In the table that follows, 9 crystals that contain silicon are listed together with their transverse speed of sound, mean nearest-neighbour distance and Young's modulus, as calculated with PET-OMat-S in UPET.

| crystal | transverse speed of sound (km/s) | mean nearest-neighbour distance (Å) | Young's modulus (GPa) |
|---|---|---|---|
| VSi3C4 (P3m1) | 5.76 | 1.902 | 294.1 |
| Ni2SiGe (Pmm2) | 2.56 | 2.359 | 129.5 |
| CoNi2Si3Ge3 (I-4m2) | 2.39 | 2.393 | 97.9 |
| Cr2Co2SiGe (P-6m2) | 3.10 | 2.360 | 192.9 |
| Si7GeSnC3 (Cm) | 3.90 | 2.057 | 146.6 |
| NaSi5 (P-42_1m) | 4.33 | 2.425 | 113.5 |
| HfTiCo4Si4 (Cmmm) | 3.48 | 2.352 | 227.3 |
| Ca3SiTe (P-6m2) | 2.14 | 3.116 | 36.5 |
| NbCoSi (P-62m) | 3.53 | 2.451 | 237.7 |

Crystals with a higher transverse speed of sound tend to have a higher Young's modulus as well. Comparison of NaSi5 with Cr2Co2SiGe shows a departure from this pattern. The transverse speed of sound of NaSi5 is higher (4.33 km/s compared with 3.10 km/s), whereas its Young's modulus is lower (113.5 GPa compared with 192.9 GPa).